## Crystals of space group Pm: density, volume per atom and density of states near the Fermi level

The table covers 9 crystals of space group Pm. Their density, volume per atom and density of states near the Fermi level were not measured but calculated, using PBEsol as implemented in VASP.

```
crystal      density (g/cm³)  volume per atom (Å³)  DOS within 0.2 eV of the Fermi level (states/eV per atom)
NbPt2Mo                 15.6                 15.45                                                        0.9
Pd3PtGe4                10.5                 15.92                                                        0.3
Co3Ag3Sn2               10.1                 15.18                                                        1.0
CuSnBi2                  9.8                 25.53                                                        0.5
HfV2WSi4                 8.4                 14.23                                                        0.8
Al4Ni3Pt                 7.9                 12.64                                                        0.3
NiPd3Si3Ge               7.8                 14.22                                                        0.3
Ni3PdSi2Ge2              7.6                 13.19                                                        0.3
Mg2CdCuO4                4.7                 12.72                                                        0.4
```

- At the two ends of the range of density stood NbPt2Mo with 15.6 g/cm³ and Mg2CdCuO4 with 4.7 g/cm³.
- A higher density tended to go with a larger volume per atom in this table.
- Not every pair followed it. NbPt2Mo had a higher density than CuSnBi2 (15.6 g/cm³ against 9.8 g/cm³), but a volume per atom of 15.45 Å³, which was smaller than the 25.53 Å³ of CuSnBi2.
- Al4Ni3Pt compared with Ni3PdSi2Ge2 is an exception too. Although the density of Al4Ni3Pt is higher (7.9 g/cm³ against 7.6 g/cm³), its volume per atom is smaller: 12.64 Å³ against 13.19 Å³.
- To convert to g/cm³, the ratio of mean atomic mass (in u) to volume per atom (in Å³) was multiplied by 1.6605. This ratio is the density.
- The 3 crystals that contain platinum averaged 11.3 g/cm³ in density, while all other crystals averaged 8.1 g/cm³.